## Defect formation energy, outward shift of the neighbours and maximum shift of a host atom of aluminium vacancies in crystals that contain nitrogen

For 14 aluminium vacancies in crystals that contain nitrogen, the defect formation energy, outward shift of the neighbours and maximum shift of a host atom below were computed with SevenNet-0 using SevenNet.

| crystal | crystal structure | defect | defect formation energy (eV) | mean outward shift of neighbours (Å) | max. shift of a host atom (Å) |
|---|---|---|---|---|---|
| Y2ScAlN4 | P2/m | Al vacancy, cell of 31 atoms | 5.913 | 0.229 | 0.23 |
| Sc3AlN4 | Cmmm | Al vacancy, cell of 31 atoms | 6.245 | 0.185 | 0.20 |
| YSc2Al2N5 | R3m | Al vacancy (site 1 of 2), cell of 39 atoms | 6.502 | 0.141 | 0.17 |
| AlBN2 | P-4m2 | Al vacancy, cell of 63 atoms | 6.593 | 0.109 | 0.15 |
| YScAlN3 | P3m1 | Al vacancy, cell of 23 atoms | 7.096 | 0.153 | 0.17 |
| ScAlInN3 | P3m1 | Al vacancy (site 1 of 2), cell of 35 atoms | 7.314 | 0.467 | 0.83 |
| InAlN2 | P3m1 | Al vacancy (site 1 of 3), cell of 35 atoms | 7.574 | 0.485 | 0.53 |
| YScAl4N6 | Cm | Al vacancy (site 2 of 2), cell of 35 atoms | 7.843 | 0.308 | 0.42 |
| Al2GaInN4 | Cm | Al vacancy (site 4 of 4), cell of 31 atoms | 8.001 | 0.534 | 0.95 |
| Al2InN3 | P6_3mc | Al vacancy (site 1 of 2), cell of 35 atoms | 8.181 | 0.361 | 0.41 |
| ScAlN2 | Pna2_1 | Al vacancy, cell of 31 atoms | 8.469 | 0.285 | 0.34 |
| Al3Ga2InN6 | P3m1 | Al vacancy (site 3 of 3), cell of 35 atoms | 8.508 | 0.330 | 0.41 |
| Al2In5N7 | C2 | Al vacancy, cell of 27 atoms | 9.349 | 0.255 | 0.36 |
| AlN | wurtzite | Al vacancy, cell of 35 atoms | 9.439 | 0.163 | 0.32 |

- The maximum shift of a host atom is largest for the Al vacancy in Al2GaInN4, at 0.95 Å, and smallest for the Al vacancy in AlBN2, at 0.15 Å.
- The outward shift of the neighbours mostly rises with the maximum shift of a host atom: a larger maximum shift of a host atom tends to come with a larger outward shift of the neighbours.
- The trend fails for the Al vacancy in YScAl4N6 against the Al vacancy in Al2InN3. With the larger maximum shift of a host atom (0.42 Å against 0.41 Å), the Al vacancy in YScAl4N6 has the smaller outward shift of the neighbours (0.308 Å against 0.361 Å).

All defects are neutral. Energies refer to exchange of atoms with the pure elements.